Calculations with PBEsol in Quantum ESPRESSO supplied the mean nearest-neighbour distance and electron affinity shown below for 10 films that contain calcium.

| crystal | crystal structure | film | mean nearest-neighbour distance (Å) | electron affinity (eV) |
|---|---|---|---|---|
| CaWO4(101) | I4_1/a | 4.7 Å | 1.86 | 2.382 |
| CaMnO3(100) | Pnma | 5.3 Å | 1.88 | 4.298 |
| CaTiO3(001) | Pnma | 10.7 Å | 1.95 | 3.427 |
| Ca3Mo3S4O8(001) | – | 8 Å, S at the surface | 1.97 | 4.855 |
| SrCaTi2O6(100) | I-42m | 8.1 Å | 1.98 | 3.719 |
| BaCa2F6(10-10) | P-3m1 | 10.5 Å | 2.29 | 1.187 |
| SrCaF4(11-20) | R-3m | 7.9 Å | 2.31 | 0.984 |
| CaCd2P2(11-20) | P-3m1 | 6.4 Å | 2.64 | 4.047 |
| CaCdTe2(110) | – | 9 Å, Cd at the surface | 2.93 | 5.296 |
| CaPb2Sb2(0001) | – | 8 Å, Pb at the surface | 3.09 | 3.196 |

- At one end of the range stands CaPb2Sb2(0001), with a mean nearest-neighbour distance of 3.09 Å. At the other stands CaWO4(101), with 1.86 Å.
- The mean nearest-neighbour distance and the electron affinity show no clear relation in this table.
- With a mean nearest-neighbour distance of 1.86 Å, CaWO4(101) nearly matches CaMnO3(100) (1.88 Å). Its electron affinity of 2.382 eV, however, is clearly different from the 4.298 eV of CaMnO3(100).